Calculated mean nearest-neighbour distance and effective hole mass of crystals of space group Cm

Listed below are 11 crystals of space group Cm together with their mean nearest-neighbour distance and effective hole mass, as calculated in Quantum ESPRESSO 7.5 at the rev-vdW-DF2 level. Bear in mind that the mean atomic mass is a property of the formula alone and not an output of the calculations.

```
crystal	mean nearest-neighbour distance (Å)	hole mass (mₑ)	mean atomic mass (u)
WMoTe4	2.7397	1.5	132
MoTeSe	2.6067	1.2	101
Mo4Te5S3	2.6031	1.9	93
Mo4TeSe7	2.5533	1.1	89
Ge4TeSeS2	2.5232	0.5	70
WMoTe2S2	2.5152	1.5	100
W3Se5S	2.4868	0.9	109
BaSn3O4	2.1933	1.2	70
CdSn3O4	2.1661	1.6	67
MgSn3O4	2.0966	2.2	56
AlB2N3	1.5428	1.1	15
```

The mean atomic mass and the mean nearest-neighbour distance tend to rise together: a higher mean atomic mass mostly goes with a larger mean nearest-neighbour distance. One case running against this is W3Se5S, whose mean atomic mass (109 u) exceeds that of Mo4Te5S3 (93 u) while its mean nearest-neighbour distance (2.4868 Å) is smaller than that of Mo4Te5S3 (2.6031 Å). A further exception is WMoTe2S2, which has a higher mean atomic mass than Mo4TeSe7 (100 u compared with 89 u) but a smaller mean nearest-neighbour distance (2.5152 Å compared with 2.5533 Å). For the mean nearest-neighbour distance, the extremes are WMoTe4 (2.7397 Å) and AlB2N3 (1.5428 Å), the former being the largest and the latter the smallest.